## Calculated maximum shift of a host atom and density of states near the Fermi level of point defects in crystals that contain carbon

We calculated the maximum shift of a host atom and density of states near the Fermi level of 11 point defects in crystals that contain carbon with PBEsol, using Quantum ESPRESSO 7.5. The results are given in the table.

<table>
<tr><th>crystal</th><th>crystal structure</th><th>defect</th><th>max. shift of a host atom (Å)</th><th>DOS within 0.4 eV of the Fermi level (states/eV per atom)</th></tr>
<tr><td>TaNbC2</td><td>P4/mmm</td><td>Nb-on-Ta antisite, cell of 32 atoms</td><td>0.0</td><td>0.339</td></tr>
<tr><td>ZrHfC2</td><td>R-3m</td><td>Zr-on-Hf antisite, cell of 28 atoms</td><td>0.0</td><td>0.155</td></tr>
<tr><td>Hf2Ta3C5</td><td>C2/m</td><td>C vacancy (next to 3 Hf and 3 Ta), cell of 29 atoms</td><td>0.1</td><td>0.272</td></tr>
<tr><td>Zr2Ti2CN3</td><td>R3m</td><td>N vacancy (next to 3 Ti and 3 Zr), cell of 31 atoms</td><td>0.1</td><td>0.336</td></tr>
<tr><td>Zr4WC5</td><td>R-3m</td><td>W-on-Zr antisite (site 1 of 2), cell of 30 atoms</td><td>0.1</td><td>0.253</td></tr>
<tr><td>TaSiC2</td><td>P3m1</td><td>Si-on-Ta antisite (site 1 of 3), cell of 36 atoms</td><td>0.2</td><td>0.336</td></tr>
<tr><td>W2C</td><td>Pbcn</td><td>O interstitial, cell of 25 atoms</td><td>0.4</td><td>0.457</td></tr>
<tr><td>WMo2C3</td><td>P-6m2</td><td>N interstitial, cell of 25 atoms</td><td>0.6</td><td>0.183</td></tr>
<tr><td>Si4Ge3C</td><td>P-43m</td><td>C interstitial, cell of 33 atoms</td><td>0.7</td><td>0.213</td></tr>
<tr><td>Zr2InC</td><td>P6_3/mmc</td><td>Zr interstitial, cell of 33 atoms</td><td>1.8</td><td>0.425</td></tr>
<tr><td>Si5C</td><td>I-4m2</td><td>Cu interstitial, cell of 31 atoms</td><td>1.8</td><td>0.160</td></tr>
</table>

The density of states near the Fermi level shows no clear trend with the maximum shift of a host atom.